Results for point defects in crystals that contain carbon: defect formation energy, outward shift of the neighbours, maximum shift of a host atom and density of states near the Fermi level

For 8 point defects in crystals that contain carbon, we calculated the defect formation energy, outward shift of the neighbours, maximum shift of a host atom and density of states near the Fermi level with PBE, using VASP. The results are collected in the table below.

\begin{tabular}{lrrrrrr}
\hline
crystal & crystal structure & defect & defect formation energy (eV) & mean outward shift of neighbours (Å) & max. shift of a host atom (Å) & DOS within 0.4 eV of the Fermi level (states/eV per atom) \\
\hline
NbC & I4/mmm & C vacancy, +1.6\% biaxial strain in the (001) plane, cell of 31 atoms & -1.1 & 0.1 & 0.1 & 0.39 \\
ZrTa2C3 & Immm & C vacancy (site 2 of 2), cell of 29 atoms & 0.5 & 0.1 & 0.1 & 0.30 \\
Hf2CN & R-3m & C-on-N antisite, cell of 28 atoms & 1.5 & 0.0 & 0.0 & 0.22 \\
KAgMo2C2 & P-6m2 & Ag vacancy, cell of 23 atoms & 1.4 & 0.1 & 0.3 & 0.62 \\
Zr2Hf2C3N & R3m & C-on-N antisite, cell of 32 atoms & 1.7 & 0.0 & 0.0 & 0.16 \\
TaWSi2C4 & P3m1 & Ta vacancy, cell of 31 atoms & 3.5 & 0.0 & 0.2 & 0.30 \\
WSiC2 & P6\_3mc & C vacancy (4-fold site), cell of 31 atoms & 0.4 & 0.0 & 0.5 & 0.41 \\
TiMoC2 & R-3m & Ti-on-Mo antisite, cell of 28 atoms & -1.8 & 0.0 & 0.0 & 0.36 \\
\hline
\end{tabular}

Crystals with a higher density of states near the Fermi level tend to have a larger maximum shift of a host atom as well, though not necessarily without exceptions. One exception is given by the C vacancy in NbC and the Ta vacancy in TaWSi2C4: the density of states near the Fermi level is higher for the C vacancy in NbC (0.39 states/eV per atom) than for the Ta vacancy in TaWSi2C4 (0.30 states/eV per atom), while the maximum shift of a host atom is smaller for the C vacancy in NbC (0.1 Å) than for the Ta vacancy in TaWSi2C4 (0.2 Å). Defect energies are for neutral defects, with atoms exchanged with the pure elements.